# Mean nearest-neighbour distance and density of states near the Fermi level of films that contain silver

This section reports calculated mean nearest-neighbour distance and density of states near the Fermi level for 10 films that contain silver. All values come from PBE calculations carried out in CP2K.

| crystal | crystal structure | film | mean nearest-neighbour distance (Å) | DOS within 0.2 eV of the Fermi level (states/eV per atom) |
|---|---|---|---|---|
| Zr2Ag(001) | I4/mmm | 12.1 Å | 3.0151 | 1.371 |
| LiAg(0001) | – | 10 Å, Ag at the surface | 2.7254 | 0.359 |
| TaAgW3(010) | Cm | 6.8 Å | 2.6838 | 0.857 |
| SrAg2(110) | – | 8 Å, Ag at the surface | 2.9638 | 0.484 |
| InAg2(0001) | – | 8 Å, Ag at the surface | 2.9352 | 0.388 |
| Li3Ag2(11-20) | – | 8 Å, Ag at the surface | 2.6792 | 0.318 |
| VNiAg(001) | – | 8 Å, Ag at the surface | 2.4949 | 0.883 |
| LiAg2(0001) | P-3m1 | 20.4 Å | 2.7641 | 0.282 |
| CuAg2Sn(010) | P2_1/m | 9.3 Å | 2.7528 | 0.288 |
| AlAg(111) | – | 10 Å, Al at the surface | 2.8498 | 0.393 |

In this table the mean nearest-neighbour distance and the density of states near the Fermi level vary without any obvious connection to one another. Comparing TaAgW3(010) with Li3Ag2(11-20) shows that similar mean nearest-neighbour distances (2.6838 Å, 2.6792 Å) can coexist with quite different densities of states near the Fermi level (0.857 states/eV per atom, 0.318 states/eV per atom).